## Crystals of three elements: formation energy and volume per atom

For this table we took 8 crystals of three elements and ran PBEsol calculations in VASP 6.6.1 to get their formation energy and volume per atom. The mean atomic mass in the table was not a calculated result. It followed directly from the formula.

```
crystal	structure	formation energy (eV/atom)	volume per atom (Å³)	mean atomic mass (u)
Ba2HfSe4	I4/mmm	-1.76	30.10	110
In3Te3N	P-62m	0.18	25.63	106
In3BAs4	Amm2	0.07	24.19	82
Hg3SnS4	Cmmm	-0.19	20.90	106
TaVO5	Pmm2	-2.60	12.89	45
Co2WMo	Cmmm	0.00	12.61	99
HfWO4	Pmmm	-2.64	11.81	71
WPO4	I4_1/a	-1.41	9.40	46
```

Ba2HfSe4 stood out with the largest volume per atom of the set, 30.10 Å³, and WPO4 with the smallest volume per atom, 9.40 Å³. We saw volume per atom follow mean atomic mass in the main, so that a higher mean atomic mass usually went with a larger volume per atom.

An exception we marked was HfWO4. Its mean atomic mass of 71 u was higher than the 45 u of TaVO5, but its volume per atom of 11.81 Å³ came out smaller than the 12.89 Å³ of TaVO5. Among the 3 crystals that contain tungsten, the average volume per atom was 11.27 Å³, against 22.74 Å³ among all the others.